## Crystals of the WC type: lattice parameter a and density of states near the Fermi level

For this report, 7 crystals of the WC type were studied. Their lattice parameter a and density of states near the Fermi level, as calculated with AM05 in VASP, are shown in the table. It should be said that the mean atomic mass is taken from the formula and not from the calculations.

```
crystal  a (Å)  mean atomic mass (u)  DOS within 0.2 eV of the Fermi level (states/eV per atom)
NiPd      2.65                 82.56                                                      1.940
PtRu      2.73                148.07                                                      1.351
CoPd      2.65                 82.68                                                      1.037
CrN       2.65                 33.00                                                      0.656
MoN       2.84                 54.98                                                      0.524
SiC       2.83                 20.05                                                      0.289
GaN       2.94                 41.87                                                      0.260
```

On the whole, the lattice parameter a tends to be smaller where the density of states near the Fermi level is higher. PtRu departs from this tendency: its density of states near the Fermi level is higher than that of CrN (1.351 states/eV per atom against 0.656 states/eV per atom), yet its lattice parameter a is larger (2.73 Å against 2.65 Å).